Density of states near the Fermi level and substitution energy of point defects in crystals that contain ruthenium

The density of states near the Fermi level and substitution energy given below were computed for 10 point defects in crystals that contain ruthenium at the r2SCAN level, with GPAW 26.7.0 used for all runs.

| crystal | crystal structure | defect | DOS within 0.4 eV of the Fermi level (states/eV per atom) | substitution energy (eV) |
|---|---|---|---|---|
| RuWO5 | Pmma | Nb-doped, cell of 28 atoms | 0.18 | -1.9 |
| NbAlRu2 | Heusler | Ta-doped, cell of 32 atoms | 0.07 | -0.3 |
| AlRu | CsCl type | V-doped, cell of 32 atoms | 0.66 | -0.1 |
| LaRuSi | P4/nmm | Sb-doped, cell of 24 atoms | 0.63 | 0.2 |
| IrRu5 | R32 | Pt-doped, cell of 24 atoms | 0.83 | 0.3 |
| LaRu2P2 | I4/mmm | Sr-doped, cell of 25 atoms | 0.45 | 0.6 |
| RuB2 | Pmmn | Fe-doped, cell of 24 atoms | 0.25 | 0.8 |
| PtRu2 | R32 | Au-doped, cell of 24 atoms | 1.15 | 1.3 |
| RuSi | CsCl type | As-doped, cell of 32 atoms | 0.18 | 1.7 |
| RuO2 | P4_2/mnm | Br-doped, cell of 24 atoms | 0.61 | 4.0 |

Of all entries, Br-doped RuO2 has the highest substitution energy, at 4.0 eV, while Nb-doped RuWO5 has the lowest substitution energy, at -1.9 eV. Within this table, substitution energy cannot be predicted from density of states near the Fermi level in any evident way.

The energies given are for neutral defects, where atoms are exchanged with the pure elements.